We ran PBEsol calculations in CP2K 2026.2 for 18 crystals that contain silicon. The table shows the resulting Young's modulus and volume per atom.

```json
[
  {"crystal": "SiGeSe2S2", "structure": "C2", "Young's modulus (GPa)": 37.4, "volume per atom (Å³)": 24.60},
  {"crystal": "Si3Ge", "structure": "P-4m2", "Young's modulus (GPa)": 141.7, "volume per atom (Å³)": 21.05},
  {"crystal": "NiRuSi4", "structure": "P4/mmm", "Young's modulus (GPa)": 129.0, "volume per atom (Å³)": 14.02},
  {"crystal": "CoSi", "structure": "P2_13", "Young's modulus (GPa)": 322.2, "volume per atom (Å³)": 10.58},
  {"crystal": "SiSn3", "structure": "P-4m2", "Young's modulus (GPa)": 64.6, "volume per atom (Å³)": 32.27},
  {"crystal": "TiSiO4", "structure": "F222", "Young's modulus (GPa)": 63.7, "volume per atom (Å³)": 16.67},
  {"crystal": "Si4GeC3", "structure": "P-43m", "Young's modulus (GPa)": 260.8, "volume per atom (Å³)": 12.76},
  {"crystal": "NbSi", "structure": "Cmmm", "Young's modulus (GPa)": 203.0, "volume per atom (Å³)": 15.59},
  {"crystal": "SnSiO4", "structure": "F-43m", "Young's modulus (GPa)": 62.7, "volume per atom (Å³)": 22.74},
  {"crystal": "SiC", "structure": "zinc blende", "Young's modulus (GPa)": 440.5, "volume per atom (Å³)": 10.41},
  {"crystal": "SiSn3", "structure": "Fmm2", "Young's modulus (GPa)": 51.4, "volume per atom (Å³)": 34.13},
  {"crystal": "SiGe", "structure": "P-3m1", "Young's modulus (GPa)": 127.5, "volume per atom (Å³)": 21.86},
  {"crystal": "SiGe", "structure": "zinc blende", "Young's modulus (GPa)": 130.5, "volume per atom (Å³)": 21.86},
  {"crystal": "SiGe", "structure": "Pmma", "Young's modulus (GPa)": 129.1, "volume per atom (Å³)": 21.90},
  {"crystal": "TiCoSi", "structure": "half-Heusler", "Young's modulus (GPa)": 143.0, "volume per atom (Å³)": 14.02},
  {"crystal": "SiGe2", "structure": "Cmcm", "Young's modulus (GPa)": 121.8, "volume per atom (Å³)": 22.46},
  {"crystal": "TiNiSi2", "structure": "P4/mmm", "Young's modulus (GPa)": 130.4, "volume per atom (Å³)": 12.55},
  {"crystal": "Si3Ge", "structure": "Fmm2", "Young's modulus (GPa)": 108.6, "volume per atom (Å³)": 22.27}
]
```

Of all crystals here, SiC has the highest Young's modulus (440.5 GPa) and SiGeSe2S2 the lowest Young's modulus (37.4 GPa). Where the Young's modulus is higher, the volume per atom is usually smaller. NbSi is an exception. Its Young's modulus is higher than that of TiNiSi2 (203.0 GPa against 130.4 GPa), but its volume per atom is larger (15.59 Å³ against 12.55 Å³). Crystals that contain tin (3 of them) average 59.6 GPa in Young's modulus, the rest 165.9 GPa. SiSn3 (P-4m2) and TiSiO4 have nearly the same Young's modulus (64.6 GPa and 63.7 GPa). Their volume per atom differs clearly: 32.27 Å³ against 16.67 Å³.